**Gadolinium-doped crystals and their maximum atomic spin moment and maximum gap near the Fermi level**

The maximum atomic spin moment and maximum gap near the Fermi level in this table came from HSE06 calculations run in VASP, one for each of the 7 gadolinium-doped crystals. Before any of this, the crystal structures had been relaxed with PBEsol.

| crystal | crystal structure | defect | max. spin moment of an atom (μB) | max. gap near the Fermi level (eV) |
|---|---|---|---|---|
| HfO2 | P4_2/nmc | Gd-doped, cell of 24 atoms | 6.82 | 6.04 |
| CdTe | zinc blende | Gd-doped, cell of 32 atoms | 6.91 | 1.51 |
| BaTiO3 | R3m | Gd-doped, cell of 35 atoms | 6.83 | 3.76 |
| InSb | zinc blende | Gd-doped, cell of 32 atoms | 6.94 | 0.68 |
| CaF2 | fluorite | Gd-doped, cell of 24 atoms | 7.26 | 8.61 |
| Ga2O3 | R-3c | Gd-doped, cell of 40 atoms | 6.84 | 4.36 |
| InCuSe2 | I-42d | Gd-doped, cell of 32 atoms | 6.89 | 0.92 |

The maximum gaps near the Fermi level and maximum atomic spin moments in the table did not line up in any clear way. For maximum atomic spin moment, the range ran from 6.82 μB for Gd-doped HfO2 up to 7.26 μB for Gd-doped CaF2. The 3 crystals that contain oxygen had a mean maximum atomic spin moment of 6.83 μB, compared with 7.00 μB for the others.